The table below collects the substitution energy, distance to the site's neighbours and change in volume per atom for 10 point defects in crystals that contain tellurium, computed with rVV10 in the unnamed code.

| crystal | crystal structure | defect | substitution energy (eV) | mean distance to neighbours (Å) | change in volume (%) |
|---|---|---|---|---|---|
| ScInTe3 | Cmc2_1 | Bi-doped, cell of 30 atoms | 1.568 | 2.99 | −0.47 |
| GeSnBi4Te8 | C2/m | Br-doped, cell of 28 atoms | −0.488 | 3.15 | 0.20 |
| VMoTe3S | P3m1 | I-doped, cell of 24 atoms | −0.468 | 2.74 | −0.03 |
| SbTe | P-3m1 | Bi-doped, cell of 48 atoms | −0.246 | 3.20 | 0.34 |
| MgSiTe3 | R3m | Ge-doped, cell of 35 atoms | −0.339 | 2.95 | 0.53 |
| WMoTe4 | P2_1/m | Ta-doped, cell of 24 atoms | −0.838 | 2.87 | −0.54 |
| W2Mo2TeS7 | Cm | As-doped, cell of 24 atoms | 1.944 | 2.63 | 0.11 |
| As2Te3 | P-1 | Bi-doped, cell of 50 atoms | −0.414 | 3.05 | 1.02 |
| GeBi4Te7 | P-3m1 | Cl-doped, cell of 36 atoms | −0.572 | 3.05 | 0.12 |
| In3Te4 | R-3m | Zn-doped, cell of 28 atoms | 0.356 | 2.98 | −1.69 |

There is no obvious connection in this table between the distance to the site's neighbours of a crystal and its substitution energy. In distance to the site's neighbours, Bi-doped ScInTe3 and Zn-doped In3Te4 are almost level, 2.99 Å against 2.98 Å. In substitution energy they are clearly apart, 1.568 eV against 0.356 eV. If we look down the substitution energy column, As-doped W2Mo2TeS7 has the highest substitution energy, 1.944 eV, while Ta-doped WMoTe4 has the lowest substitution energy, −0.838 eV. Energies of the defects are for atoms exchanged with the pure elements, and the defects are neutral.